Below are 9 crystals that contain lead. Their band gap, volume per atom and density come from HSE06 calculations carried out in the unnamed code. Unlike the other columns, the mean atomic mass comes directly from the formula, not from the calculations.

```
crystal	structure	mean atomic mass (u)	band gap (eV)	volume per atom (Å³)	density (g/cm³)
PbO	P4/nmm	112	2.0	20.2	9.16
PbS	zinc blende	120	1.3	36.0	5.52
PbTe	rock salt	167	1.2	34.6	8.03
PbSe	zinc blende	143	1.1	40.1	5.92
PbTe	zinc blende	167	1.0	48.3	5.76
PbS	rock salt	120	0.9	26.6	7.46
PbSe	rock salt	143	0.8	29.4	8.09
PbS	WC type	120	0.5	26.9	7.39
PbSe	CsCl type	143	0.0	26.6	8.95
```

Among these crystals, PbS (zinc blende) has the lowest density, 5.52 g/cm³, while that of PbO is highest, 9.16 g/cm³. A higher density tends to go with a smaller volume per atom in this table. PbTe (rock salt) and PbS (WC type) go against this tendency: PbTe (rock salt) has the higher density (8.03 g/cm³ against 7.39 g/cm³), yet its volume per atom, 34.6 Å³, is larger than that of PbS (WC type), 26.9 Å³. Although PbTe (rock salt) has the larger volume per atom, it is the denser of the two. The reason is its heavier atoms: their mean mass is 167 u, against 120 u for PbS (WC type). Density is mean atomic mass over volume per atom, so the mass difference outweighs the volume difference. PbSe (rock salt) and PbS (rock salt) form a further exception: PbSe (rock salt) has the higher density (8.09 g/cm³ against 7.46 g/cm³), yet its volume per atom of 29.4 Å³ is larger than the 26.6 Å³ of PbS (rock salt). Why is PbSe (rock salt) denser than PbS (rock salt) when its atoms occupy more space? The mean atomic mass of PbSe (rock salt), 143 u, is higher than the 120 u of PbS (rock salt), and since density is mass over volume per atom, this difference decides the comparison. One element descends its group in the series PbS (zinc blende) 5.52 g/cm³, PbSe (zinc blende) 5.92 g/cm³, PbTe (zinc blende) 5.76 g/cm³, yet the density goes up and down rather than steadily one way.